**Calculated Young's modulus and maximum zone-centre phonon frequency without LO shift for crystals that contain tin**

For 15 crystals that contain tin, the Young's modulus and maximum zone-centre phonon frequency without LO shift given here were computed at the PET-OMAD-S level using UPET.

```
crystal	Young's modulus (GPa)	max. phonon at Γ, no LO shift (cm⁻¹)
Cu3Ag3SnSb (Pmm2)	82.9	189.8
Cu3Au4PdSn4 (C2/m)	75.5	193.8
Sr2Sn (Pnma)	37.4	138.8
ScNbSn4 (F222)	125.3	253.7
LiMgPdSn (F-43m)	90.4	344.1
MgSnTeSe (R3m)	61.2	198.3
CuAg2Sn (Pmm2)	88.8	181.3
Si5Sn (I-4m2)	97.4	472.4
Si9Sn (I-4m2)	105.5	488.5
SiGe4SnN8 (R3m)	382.6	905.2
Zn3Ag3Sn2 (Pmm2)	37.9	188.0
Zn2GeSnO6 (R3)	224.2	689.5
Ag3PdSn4 (P2/m)	44.8	204.4
SiSnS4 (I-4)	29.7	522.7
GeSn5N8 (F-43m)	268.7	758.7
```

The Young's moduli range from 29.7 GPa for SiSnS4 to 382.6 GPa for SiGe4SnN8. Crystals with a higher Young's modulus tend to have a higher maximum zone-centre phonon frequency without LO shift as well, although the trend is not without exceptions. CuAg2Sn and SiSnS4 run counter to this tendency. CuAg2Sn has the higher Young's modulus of the two, 88.8 GPa against 29.7 GPa, but a lower maximum zone-centre phonon frequency without LO shift, 181.3 cm⁻¹ against 522.7 cm⁻¹.